## Calculated electron affinity and band gap for films that contain nitrogen

For 8 films that contain nitrogen, the electron affinity and band gap were calculated with vdW-DF-cx, using SIESTA, and are collected in the following table. Structural relaxation had been carried out beforehand with r2SCAN.

| crystal | crystal structure | film | electron affinity (eV) | band gap (eV) |
|---|---|---|---|---|
| B3P2N(100) | Imm2 | 7.5 Å | 4.764 | 0.90 |
| GeSn2N4(010) | P2_1/m | 6.6 Å | 5.294 | 0.42 |
| Sc4AlN5(010) | Immm | 8.9 Å | 3.240 | 0.35 |
| Sc4AlGaN6(010) | C2/m | 9.2 Å | 2.077 | 1.15 |
| GaBN2(11-20) | P3m1 | 5.7 Å | 3.221 | 1.98 |
| Al3InN4(010) | Cm | 4.8 Å | 4.070 | 1.12 |
| ScAl3N4(11-20) | P3m1 | 8.0 Å | 2.318 | 2.54 |
| AlN(10-10) | wurtzite | 10.8 Å | 2.958 | 2.72 |

The band gap is largest for AlN(10-10) (2.72 eV) and smallest for Sc4AlN5(010) (0.35 eV). Where the band gap is larger, the electron affinity is mostly smaller. Against this tendency, B3P2N(100) has a larger band gap than Sc4AlN5(010) (0.90 eV against 0.35 eV) and still a larger electron affinity (4.764 eV against 3.240 eV).